The 14 films with (010) faces considered here were each calculated with HSE06@PBE, using GPAW 26.7.0, and their band gap, ionisation energy and electron affinity are collected in the table. Prior to these calculations, all structures were relaxed with LDA.

```
crystal           crystal structure    film  band gap (eV)  ionisation energy (eV)  electron affinity (eV)
SnSiO4(010)                    Cmmm   6.4 Å            3.5                    8.84                     5.3
HfSiO4(010)                    Cmmm   9.7 Å            3.1                    8.05                     5.0
Ta2O5(010)                     Cmmm  19.3 Å            2.8                    6.79                     4.0
Ga2InAs3(010)                  Imm2  18.3 Å            1.2                    5.20                     4.0
HfSnS3(010)                    Pnma   3.7 Å            3.0                    6.64                     3.7
GaAlAs2(010)                     Cm  17.9 Å            1.9                    5.45                     3.6
K2PtS2(010)                    Immm  10.3 Å            1.3                    4.79                     3.5
Ga3AlAs4(010)                    Cm   4.0 Å            2.5                    5.97                     3.4
GaAl3As4(010)                    Cm   4.0 Å            2.7                    6.10                     3.4
Zn2CdHg2Te5(010)                 Cm   4.4 Å            2.6                    5.55                     3.0
ZrHfO4(010)                      Pc  15.0 Å            5.4                    8.24                     2.8
Si2N2O(010)                  Cmc2_1  11.0 Å            4.6                    7.48                     2.8
MgZn2S3(010)                     Cm   5.7 Å            3.8                    6.57                     2.8
La2S3(010)                     Pnma   6.1 Å            3.0                    5.49                     2.5
```

For most pairs of crystals in the table, the one with the higher ionisation energy also has the larger band gap. An exception is GaAl3As4(010). Its ionisation energy (6.10 eV) is higher than that of La2S3(010) (5.49 eV), yet its band gap, 2.7 eV, is smaller than the 3.0 eV of La2S3(010). Of all entries, ZrHfO4(010) has the largest band gap and Ga2InAs3(010) the smallest band gap, at 5.4 eV and 1.2 eV respectively. The mean band gap is 3.9 eV for the 5 entries that contain oxygen and 2.4 eV for all other entries.